Elastic constant C12, Poisson's ratio, minimum optical phonon frequency and maximum zone-centre phonon frequency without LO shift for a set of crystals that contain arsenic

The table covers 11 crystals that contain arsenic. Each row gives elastic constant C12, Poisson's ratio, minimum optical phonon frequency and maximum zone-centre phonon frequency without LO shift as calculated with PET-OMat-S, using UPET.

| crystal | C12 (GPa) | Poisson's ratio | min. optical phonon at Γ (cm⁻¹) | max. phonon at Γ, no LO shift (cm⁻¹) |
|---|---|---|---|---|
| Li6CoAs2 (P-62m) | 28 | 0.3154 | -37.87 | 425.49 |
| In2BSb2As (I-4m2) | 35 | 0.3020 | 43.05 | 459.43 |
| AlInAs2 (R3m) | 35 | 0.2684 | 52.80 | 335.06 |
| CuGeAsSe (R3m) | 46 | 0.3058 | 53.06 | 268.88 |
| Al5As3P2 (R3m) | 45 | 0.2571 | 54.77 | 439.33 |
| GaAlAs2 (R3m) | 37 | 0.2401 | 64.44 | 347.13 |
| B7Sb2As2P3 (R3m) | 56 | 0.1667 | 66.24 | 770.17 |
| Al5As3P2 (I-4m2) | 28 | 0.2579 | 75.63 | 444.37 |
| CuRhAs (P-62m) | 148 | 0.4511 | 81.00 | 245.82 |
| BaFe2AsP (I4mm) | 46 | 0.2643 | 89.08 | 397.83 |
| AlBAsN (R3m) | 65 | 0.2231 | 153.49 | 832.65 |

CuRhAs has the highest Poisson's ratio in the table, 0.4511, and B7Sb2As2P3 the lowest, 0.1667. On the whole, the Poisson's ratio falls as the maximum zone-centre phonon frequency without LO shift rises: where the maximum zone-centre phonon frequency without LO shift is higher, the Poisson's ratio tends to be lower. Compare In2BSb2As with GaAlAs2. The maximum zone-centre phonon frequency without LO shift is 459.43 cm⁻¹ for In2BSb2As and 347.13 cm⁻¹ for GaAlAs2. The Poisson's ratio is 0.3020 and 0.2401. So In2BSb2As has the higher maximum zone-centre phonon frequency without LO shift and yet the higher Poisson's ratio. I find the same kind of exception when I compare Li6CoAs2 with AlInAs2. With 425.49 cm⁻¹ against 335.06 cm⁻¹, Li6CoAs2 has the higher maximum zone-centre phonon frequency without LO shift, and still its Poisson's ratio is higher: 0.3154, where AlInAs2 gives 0.2684. A negative phonon frequency in this table stands for an imaginary frequency. It indicates that the structure does not remain stable in this form.